**Density of states near the Fermi level and defect formation energy across point defects in crystals that contain titanium**

Here are 7 point defects in crystals that contain titanium with their density of states near the Fermi level and defect formation energy. The values come from PBEsol calculations run in Quantum ESPRESSO 7.5.

<table>
<tr><th>crystal</th><th>crystal structure</th><th>defect</th><th>DOS within 0.4 eV of the Fermi level (states/eV per atom)</th><th>defect formation energy (eV)</th></tr>
<tr><td>Ti2CN</td><td>R-3m</td><td>Ti vacancy (next to 6 C), cell of 31 atoms</td><td>0.295</td><td>8.18</td></tr>
<tr><td>ZrHfTi2Si8</td><td>C222</td><td>Zr-on-Si antisite (next to 2 Hf, 5 Si, 2 Ti and 1 Zr), cell of 36 atoms</td><td>0.406</td><td>1.46</td></tr>
<tr><td>Na2Ti2Sb2O</td><td>I4/mmm</td><td>Na vacancy, cell of 34 atoms</td><td>0.494</td><td>0.97</td></tr>
<tr><td>Sr3TiNb2O9</td><td>P-3m1</td><td>Nb-on-Sr antisite (site 1 of 2), cell of 30 atoms</td><td>0.309</td><td>6.38</td></tr>
<tr><td>ZrTi3Si8</td><td>Amm2</td><td>Si vacancy (next to 2 Si, 4 Ti and 2 Zr), cell of 35 atoms</td><td>0.306</td><td>1.31</td></tr>
<tr><td>TiWSi4</td><td>F222</td><td>Ti vacancy, cell of 35 atoms</td><td>0.317</td><td>3.21</td></tr>
<tr><td>TiAl8Cu2Rh</td><td>P422</td><td>Al vacancy, cell of 23 atoms</td><td>0.466</td><td>0.13</td></tr>
</table>

Defect formation energy and density of states near the Fermi level tend to move in opposite directions here. The crystals with a higher defect formation energy mostly show a lower density of states near the Fermi level. This does not hold for the Ti vacancy in TiWSi4 and the Si vacancy in ZrTi3Si8, though: the defect formation energy of the Ti vacancy in TiWSi4 is higher (3.21 eV compared with 1.31 eV), yet its density of states near the Fermi level is higher than that of the Si vacancy in ZrTi3Si8 (0.317 states/eV per atom compared with 0.306 states/eV per atom). The density of states near the Fermi level runs from 0.295 states/eV per atom for the Ti vacancy in Ti2CN up to 0.494 states/eV per atom for the Na vacancy in Na2Ti2Sb2O.

The defects are neutral, and their energies refer to atoms exchanged with the pure elements.